### Point defects in crystals that contain titanium: maximum shift of a host atom, defect formation energy and outward shift of the neighbours

This table covers 8 point defects in crystals that contain titanium. For each crystal it gives the maximum shift of a host atom, defect formation energy and outward shift of the neighbours. The values come from calculations with PBE+D3(BJ) in VASP 6.6.1.

```
crystal,crystal structure,defect,max. shift of a host atom (Å),defect formation energy (eV),mean outward shift of neighbours (Å)
TiMoSe2S2,P-6m2,"S-on-Se antisite, cell of 24 atoms",0.04,-0.453,0.0
ZrHf2TiS8,P2/m,"Hf vacancy (site 2 of 2), cell of 23 atoms",0.04,9.232,0.0
TiSnSe3S,P3m1,"Se-on-S antisite, cell of 24 atoms",0.06,0.353,0.0
ZrTiSe4,P2/m,"Ti-on-Zr antisite, cell of 24 atoms",0.10,0.661,-0.1
TiPt2Se4S2,P3m1,"Ti vacancy, cell of 35 atoms",0.22,5.274,0.0
Ti3TaSe8,P-3m1,"Se vacancy (site 2 of 4), cell of 35 atoms",0.30,2.425,0.3
LiTi3Se6,P-3m1,"Se vacancy (site 1 of 3), cell of 29 atoms",0.31,2.991,0.3
TiS2,CdI2 type,"S vacancy, +3% biaxial strain in the (0001) plane, cell of 26 atoms",0.32,2.127,0.3
```

As a rule, a larger maximum shift of a host atom goes with a larger outward shift of the neighbours in this table. Compare the Ti-on-Zr antisite in ZrTiSe4 with the S-on-Se antisite in TiMoSe2S2. The Ti-on-Zr antisite in ZrTiSe4 has a maximum shift of a host atom of 0.10 Å, the S-on-Se antisite in TiMoSe2S2 one of 0.04 Å. Still, the Ti-on-Zr antisite in ZrTiSe4 has a smaller outward shift of the neighbours, with -0.1 Å against 0.0 Å. Each defect is neutral. Its energy assumes that atoms are exchanged with the pure elements.